Calculated mean nearest-neighbour distance and elastic constant C44 of crystals that contain bromine

This table collects mean nearest-neighbour distance and elastic constant C44 for 6 crystals that contain bromine, all obtained from PBEsol calculations in VASP 6.6.1.

```
crystal   structure  mean nearest-neighbour distance (Å)  C44 (GPa)
K3I2Br       P4/mmm                                3.566        3.1
AuBr      rock salt                                2.816        3.0
KBr       CsCl type                                3.409        5.9
Rb2TeBr6      Fm-3m                                2.943        8.0
Cs2BrCl        R-3m                                3.497       10.4
K2CuBr4      P4/mmm                                2.680        6.4
```

No clear relation between the mean nearest-neighbour distance and the elastic constant C44 is apparent in these data.